Listed below are 12 films that contain nickel with their surface energy and mean nearest-neighbour distance, all calculated in SevenNet with SevenNet-l3i5.

```
crystal	crystal structure	film	surface energy (J/m²)	mean nearest-neighbour distance (Å)
BaNi2As2(001)	C2/m	7.9 Å	0.7	2.48
Ni3Cu(100)	I4/mmm	7.1 Å	1.9	2.45
Ni3Sn4(110)	C2/m	3.9 Å	0.8	2.56
SrNi2As2(100)	I4/mmm	8.3 Å	0.7	2.46
TaNi3(001)	Pmmn	13.5 Å	2.2	2.50
NiRuSi2(001)	P2_1	9.1 Å	1.5	2.38
FeNi3(111)	Cu3Au type	6.0 Å	2.1	2.47
NiPt(110)	P4/mmm	11.5 Å	2.0	2.62
ZrNiP2(100)	P4/nmm	3.6 Å	1.1	2.34
Ni2SiGe(001)	P2_1/m	5.7 Å	1.0	2.32
CoNiB(110)	Fmmm	3.6 Å	2.4	1.97
NaNiO2(100)	C2/m	5.0 Å	1.1	1.98
```

The mean nearest-neighbour distance hardly separates SrNi2As2(100) from FeNi3(111) (2.46 Å against 2.47 Å), while the surface energy does (0.7 J/m² against 2.1 J/m²). Sorting the table by mean nearest-neighbour distance leaves the surface energy without a clear pattern.